**Calculated change in volume per atom and substitution energy of point defects in crystals that contain nitrogen**

This table lists the change in volume per atom and substitution energy of 11 point defects in crystals that contain nitrogen, calculated with PBE in the unnamed code.

| crystal | crystal structure | defect | change in volume (%) | substitution energy (eV) |
|---|---|---|---|---|
| GaN | wurtzite | W-doped, +0.75% biaxial strain in the (0001) plane, cell of 36 atoms | 1.07 | 4.07 |
| Ti5SnN6 | C2/m | Pb-doped, cell of 24 atoms | 14.22 | 6.55 |
| YSc2InN4 | I-4m2 | C-doped, cell of 32 atoms | 0.69 | 3.50 |
| ScAl2In3N6 | P31m | Sn-doped, cell of 36 atoms | 0.51 | 0.75 |
| ScAlIn2N4 | P-42m | Hg-doped, cell of 32 atoms | 3.15 | 5.92 |
| ZrHfN2 | P-1 | Pb-doped, cell of 32 atoms | 2.79 | 6.67 |
| HfNb3C2N2 | P-6m2 | O-doped, cell of 32 atoms | 0.21 | −1.57 |
| Zn2GeSnN4 | Pc | Ga-doped, cell of 32 atoms | 0.24 | 1.11 |
| YSc3Al2N6 | C2 | Sn-doped, cell of 36 atoms | 0.94 | 3.29 |
| Zr6CN3 | R3 | F-doped, cell of 30 atoms | 0.91 | −0.41 |
| Ta2NbN3 | P-6 | O-doped, cell of 36 atoms | 0.20 | −0.78 |

Pb-doped Ti5SnN6 comes out on top for change in volume per atom with 14.22 %, while O-doped Ta2NbN3 sits at the bottom with 0.20 %. On the whole, a higher substitution energy goes along with a larger change in volume per atom in this table. Ga-doped Zn2GeSnN4 and F-doped Zr6CN3 go against the trend. With 1.11 eV against −0.41 eV, Ga-doped Zn2GeSnN4 has the higher substitution energy, yet its change in volume per atom of 0.24 % is smaller than the 0.91 % of F-doped Zr6CN3. With a substitution energy of 6.55 eV for Pb-doped Ti5SnN6 and 6.67 eV for Pb-doped ZrHfN2, the two are almost level, yet their values of change in volume per atom differ clearly, at 14.22 % and 2.79 %. The defects are neutral, and their energies are for atoms exchanged with the pure elements.